Density of states near the Fermi level, density and mean nearest-neighbour distance in a set of crystals that contain niobium

The table lists 8 crystals that contain niobium. For each, it gives the density of states near the Fermi level, density and mean nearest-neighbour distance. All values were calculated with PBE in the unnamed plane-wave code.

```
crystal   structure  DOS within 0.2 eV of the Fermi level (states/eV per atom)  density (g/cm³)  mean nearest-neighbour distance (Å)
Ti4NbN5        R-3m                                                        0.4            5.990                                 2.13
Hf2Nb4C3       C2/m                                                        0.6            9.506                                 2.21
NbVCN          Pmm2                                                        0.7            6.963                                 2.16
TiNb4CN4        R3m                                                        0.5            7.576                                 2.18
TaNb2P3        Amm2                                                        0.2            7.950                                 2.54
Nb2CN          C2/m                                                        0.4            7.942                                 2.21
Zr2NbO6        Immm                                                        0.7            6.274                                 2.18
TiNb2N3        Immm                                                        0.4            7.333                                 2.15
```

The mean nearest-neighbour distance and the density tend to rise together. A larger mean nearest-neighbour distance usually comes with a higher density. Some crystals may not follow. An exception is Zr2NbO6 compared with TiNb2N3. Its mean nearest-neighbour distance is larger: 2.18 Å versus 2.15 Å. Its density is lower: 6.274 g/cm³ versus 7.333 g/cm³.